The calculations cover 11 crystals of space group P3m1 that contain nitrogen. They were run with PBEsol in GPAW. The table collects the resulting mean nearest-neighbour distance, density of states near the Fermi level and formation energy.

```
crystal    mean nearest-neighbour distance (Å)  DOS within 0.2 eV of the Fermi level (states/eV per atom)  formation energy (eV/atom)
ZrHf2C2N                                  2.28                                                      0.168                     −1.3454
Zr2HfCN2                                  2.27                                                      0.290                     −1.6514
HfTa2CN2                                  2.20                                                      0.368                     −1.1560
HfNbN                                     2.20                                                      0.238                     −1.1977
Nb2WCN2                                   2.19                                                      0.197                     −0.9164
Nb2Mo2CN3                                 2.17                                                      0.257                     −0.7935
TaNbN                                     2.15                                                      0.372                     −0.9611
ZrTiMoN3                                  2.15                                                      0.511                     −1.3608
HfWN                                      2.15                                                      0.299                     −0.7864
Co2NCl                                    1.92                                                      0.958                      0.0160
B2SbN                                     1.78                                                      0.249                      0.7067
```

Crystals with a larger mean nearest-neighbour distance mostly have a lower formation energy. This is a tendency, not a strict rule. One exception is HfTa2CN2 against ZrTiMoN3. HfTa2CN2 has the larger mean nearest-neighbour distance (2.20 Å against 2.15 Å). Yet its formation energy is higher: −1.1560 eV/atom against −1.3608 eV/atom.